For 12 films with (111) faces, the work function and density of states near the Fermi level were calculated with PBEsol, using Quantum ESPRESSO 7.5, and are collected in the table.

```
crystal         crystal structure                     film  work function (eV)  DOS within 0.2 eV of the Fermi level (states/eV per atom)
Ag2Au3(111)                     –  12 Å, Ag at the surface               4.701                                                       0.29
In2Cu3(111)                     –  10 Å, In at the surface               3.250                                                       0.29
Cu2Au(111)                      –   7 Å, Cu at the surface               4.741                                                       0.35
Rh2P(111)            antifluorite                   15.8 Å               4.797                                                       0.38
NiCu3(111)                      –   8 Å, Cu at the surface               4.998                                                       0.52
Mg6Sc5In9(111)                  –  13 Å, Mg at the surface               3.813                                                       0.81
FeNi3(111)                      –   8 Å, Ni at the surface               5.181                                                       0.82
AgW3(111)                       –   7 Å, Ag at the surface               4.317                                                       0.94
Ni3Si(111)             Cu3Au type                   10.0 Å               5.099                                                       0.95
AuPt2(111)                      –  14 Å, Au at the surface               5.470                                                       1.23
In3W(111)                       –    9 Å, W at the surface               4.365                                                       1.32
MgZr3(111)             Cu3Au type                    5.1 Å               4.018                                                       1.55
```

Although the density of states near the Fermi level is almost equal for Mg6Sc5In9(111) (0.81 states/eV per atom) and FeNi3(111) (0.82 states/eV per atom), the work function differs clearly, at 3.813 eV against 5.181 eV. No consistent tendency links the work function to the density of states near the Fermi level among the listed crystals.